For this table we calculated the mean nearest-neighbour distance, formation energy and density of 15 crystals of three elements, using r2SCAN as implemented in VASP. Unlike the other columns, the mean atomic mass is worked out from the formula alone.

| crystal | structure | mean nearest-neighbour distance (Å) | formation energy (eV/atom) | mean atomic mass (u) | density (g/cm³) |
|---|---|---|---|---|---|
| In2Bi3Sb | P-6m2 | 3.2379 | 0.11 | 163.06 | 8.875 |
| InAgPb2 | P-6m2 | 2.9212 | 0.08 | 159.27 | 9.382 |
| VMoGe4 | Cmme | 2.6536 | -0.10 | 72.90 | 8.195 |
| Tl2HgTe4 | I-4 | 2.8655 | -0.16 | 159.96 | 7.164 |
| Hg5Te4Se | I-4m2 | 2.8042 | -0.20 | 159.23 | 7.696 |
| W4Si7Ge | Imm2 | 2.5842 | -0.24 | 83.72 | 10.196 |
| BaSrSn6 | Fm-3m | 3.4702 | -0.36 | 117.15 | 6.583 |
| CdHg2S3 | Cmc2_1 | 2.5541 | -0.39 | 101.63 | 6.506 |
| AlCo6P4 | P-6m2 | 2.2416 | -0.47 | 45.86 | 6.939 |
| Zr3Ge3N8 | R-3m | 1.9826 | -0.78 | 43.12 | 5.986 |
| La2AsN | P4/mmm | 2.9080 | -1.33 | 91.69 | 6.168 |
| Hf5InN6 | C2/m | 2.2554 | -1.54 | 90.94 | 12.911 |
| Sc4GaN5 | R3m | 2.0607 | -1.59 | 31.96 | 3.806 |
| KPtF3 | cubic perovskite | 2.3388 | -1.75 | 58.23 | 5.999 |
| YScO3 | R3c | 2.1049 | -3.88 | 36.37 | 4.678 |

Among the crystals in the table, BaSrSn6 has the largest mean nearest-neighbour distance at 3.4702 Å, and Zr3Ge3N8 has the smallest at 1.9826 Å. Looking at mean atomic mass and mean nearest-neighbour distance side by side, most crystals with a higher mean atomic mass also show a larger mean nearest-neighbour distance. An example that goes the other way: the mean atomic mass of Tl2HgTe4 (159.96 u) is higher than that of BaSrSn6 (117.15 u), and still Tl2HgTe4 has a smaller mean nearest-neighbour distance, 2.8655 Å compared with 3.4702 Å. Hg5Te4Se and La2AsN form another exception. The mean atomic mass of Hg5Te4Se is 159.23 u and that of La2AsN is 91.69 u, so Hg5Te4Se has the higher mean atomic mass of the two. Its mean nearest-neighbour distance, however, is smaller: 2.8042 Å for Hg5Te4Se against 2.9080 Å for La2AsN.